**Calculated maximum zone-centre phonon frequency without LO shift, Young's modulus and elastic constant C33 for crystals of four elements**

The table below gives the maximum zone-centre phonon frequency without LO shift, Young's modulus and elastic constant C33 of 13 crystals of four elements, calculated with PET-OMat-S in UPET.

```
crystal      structure  max. phonon at Γ, no LO shift (cm⁻¹)  Young's modulus (GPa)  C33 (GPa)
VSi2BiO8         I-4m2                                  1014                  195.4        399
PtIrSiGe          P4mm                                   327                  133.8        342
TiSi4GeN8          I-4                                   882                  289.9        295
Ti3Pt3SiGe2       P3m1                                   322                  158.7        264
Al3CoNiIr         P4mm                                   403                  239.6        253
Fe7CoNi5Pt        P4mm                                   279                  221.1        215
Sc3Al2GaN6        P3m1                                   754                  168.1        210
Pd3Pt3Si2Ge      P-62m                                   389                  130.9        206
Ba2NbInO6       P4/mmm                                   694                  188.5        194
ZrHfAl2Au2       P-62m                                   318                  150.8        181
AlSbPN            P3m1                                   568                   54.1         97
LiCe2ZnIn2       P-6m2                                   326                   72.5         78
Na2Re2AsP         P4mm                                   327                   68.8         66
```

The Young's modulus runs from 54.1 GPa for AlSbPN up to 289.9 GPa for TiSi4GeN8. On the whole, Young's modulus and elastic constant C33 move in the same direction here. Crystals with a higher Young's modulus mostly show a higher elastic constant C33. A counterexample is Fe7CoNi5Pt, which has a higher Young's modulus than PtIrSiGe (221.1 GPa against 133.8 GPa) and still an elastic constant C33 that is lower (215 GPa against 342 GPa).